Crystals of space group Cmcm: minimum direct gap and formation energy

Below are minimum direct gap and formation energy of 17 crystals of space group Cmcm. None of the values is measured. They were computed in VASP with PBE. Mean atomic mass comes from the chemical formula, not from the calculations.

| crystal | minimum direct gap (eV) | formation energy (eV/atom) | mean atomic mass (u) |
|---|---|---|---|
| LaLu2NbO7 | 3.02 | -3.41 | 63.1 |
| TaAgO3 | 1.88 | -1.93 | 67.4 |
| AlCl3 | 3.10 | -1.38 | 33.3 |
| Ga2O3 | 1.24 | -1.56 | 37.5 |
| LiBF4 | 8.48 | -2.95 | 15.6 |
| LaPO4 | 3.92 | -2.69 | 39.0 |
| BaZr2SnO6 | 2.66 | -2.87 | 53.4 |
| TaCuO3 | 1.55 | -1.97 | 58.5 |
| Na2AuP | 0.35 | -0.49 | 68.5 |
| LaY2NbO7 | 3.07 | -3.38 | 47.4 |
| SrHfO3 | 3.98 | -3.40 | 62.8 |
| Y3NbO7 | 3.00 | -3.36 | 42.9 |
| BaZr2PbO6 | 3.21 | -2.90 | 62.3 |
| KZrAuS3 | 0.68 | -1.11 | 70.6 |
| La3NbO7 | 3.08 | -3.34 | 56.5 |
| KZrCuS3 | 0.64 | -1.28 | 48.3 |
| MgSn2O5 | 1.88 | -1.89 | 42.7 |

LiBF4 has the largest minimum direct gap in the table: 8.48 eV. Na2AuP has the smallest: 0.35 eV. The formation energy and the minimum direct gap tend to move in opposite directions. Crystals with a higher formation energy mostly have a smaller minimum direct gap. Compare AlCl3 with BaZr2SnO6. The formation energy of AlCl3 is higher, at -1.38 eV/atom against -2.87 eV/atom. The minimum direct gap of AlCl3 is larger, at 3.10 eV against 2.66 eV. This breaks the trend.